# Densities of states near the Fermi level for a set of crystals of three elements

We calculate the densities of states near the Fermi level of 17 crystals of three elements. We use r2SCAN+SOC and run the calculations in the unnamed code. The table below shows the results. The geometries are those relaxed with PBE+D3(BJ), not with the method used for the values. The formula fixes the mean atomic mass. The calculations do not produce it.

```
crystal  structure  DOS within 0.2 eV of the Fermi level (states/eV per atom)  mean atomic mass (u)
ScNbTe4      P-6m2                                                      0.900                   108
ScNbS4       P-6m2                                                      0.600                    44
ZrReS4       P-6m2                                                      0.541                    68
HgPtSb3       I4mm                                                      0.513                   152
TaSeS         P3m1                                                      0.488                    97
CdPtSb3       I4mm                                                      0.481                   135
ZnPtSb3       I4mm                                                      0.476                   125
NbWSe4          Cm                                                      0.456                    99
ReMoS4          Pm                                                      0.445                    68
NbMoS4       P-6m2                                                      0.415                    53
HfTiTe4      P-3m1                                                      0.348                   123
HfTaSe4       C2/m                                                      0.340                   113
CuSnO2        P4mm                                                      0.311                    54
Al2PN         P3m1                                                      0.230                    25
TiSeS         P3m1                                                      0.183                    53
ZrTiSe4       P2/m                                                      0.138                    76
PtSnSe4       C2/m                                                      0.074                   105
```

Compare the density of states near the Fermi level with the mean atomic mass. No clear trend links them in this set.